Films with (110) faces: surface energy, ionisation energy and mean nearest-neighbour distance

This table holds 10 films with (110) faces. The surface energy, ionisation energy and mean nearest-neighbour distance shown for each were calculated with PBE in VASP.

```
crystal        crystal structure    film  surface energy (J/m²)  ionisation energy (eV)  mean nearest-neighbour distance (Å)
In2Ge2O7(110)               C2/m  16.0 Å                  0.766                     7.4                               1.8428
MgO(110)             zinc blende   8.2 Å                  1.320                     5.4                               1.9400
AlAs(110)            zinc blende  16.2 Å                  0.712                     5.3                               2.4680
KTlI2(110)                P4/mmm  12.2 Å                  0.095                     5.3                               3.5776
InP(110)             zinc blende   6.3 Å                  0.622                     5.2                               2.5588
InN(110)             zinc blende   5.4 Å                  1.304                     5.1                               2.1121
KI(110)                CsCl type  15.4 Å                  0.118                     5.0                               3.7133
PbTe(110)              rock salt  11.6 Å                  0.341                     4.6                               3.1700
TiCoSb(110)         half-Heusler  10.4 Å                  1.738                     4.3                               2.4576
TiNiSi(110)         half-Heusler   3.9 Å                  2.187                     4.1                               2.2859
```

In most cases, the crystals whose mean nearest-neighbour distance is larger are those whose surface energy is lower. Among the exceptions I count TiCoSb(110) and In2Ge2O7(110). Here the crystal with the larger mean nearest-neighbour distance, TiCoSb(110) (2.4576 Å against 1.8428 Å), has the higher surface energy (1.738 J/m² against 0.766 J/m²). AlAs(110) and TiCoSb(110) have nearly the same mean nearest-neighbour distance (2.4680 Å and 2.4576 Å) but clearly different surface energies (0.712 J/m² and 1.738 J/m²). The mean nearest-neighbour distance ranges from 1.8428 Å for In2Ge2O7(110) up to 3.7133 Å for KI(110).